### Maximum atomic spin moment and gap between filled and empty levels of point defects in crystals that contain caesium

We list 7 point defects in crystals that contain caesium in the table below. Each row shows the maximum atomic spin moment and gap between filled and empty levels of one crystal. These values were computed with PBE in SIESTA. The crystal structures had been relaxed beforehand with a different method, r2SCAN.

```
crystal   crystal structure                            defect  max. spin moment of an atom (μB)  gap between filled and empty levels (eV)
Cs2NaYF6              Fm-3m        Zr-doped, cell of 40 atoms                              0.79                                      0.00
CsVBr3             P6_3/mmc      Br vacancy, cell of 29 atoms                              3.31                                      0.51
CsAuBr3              I4/mmm        Se-doped, cell of 30 atoms                              0.78                                      0.00
CsCSN                  Pnma                          12.5% Sb                              0.71                                      0.16
CsIO3                   R3m  I interstitial, cell of 36 atoms                              0.49                                      0.79
Cs2YAgF6              Fm-3m        Cd-doped, cell of 40 atoms                              0.48                                      0.00
Cs3AlF6               Fm-3m      Al vacancy, cell of 39 atoms                              0.40                                      0.11
```

Sorting these crystals by gap between filled and empty levels gives no clear pattern in the maximum atomic spin moment. The mean gap between filled and empty levels is 0.04 eV for the 3 crystals that contain fluorine. It is 0.36 eV for all other crystals.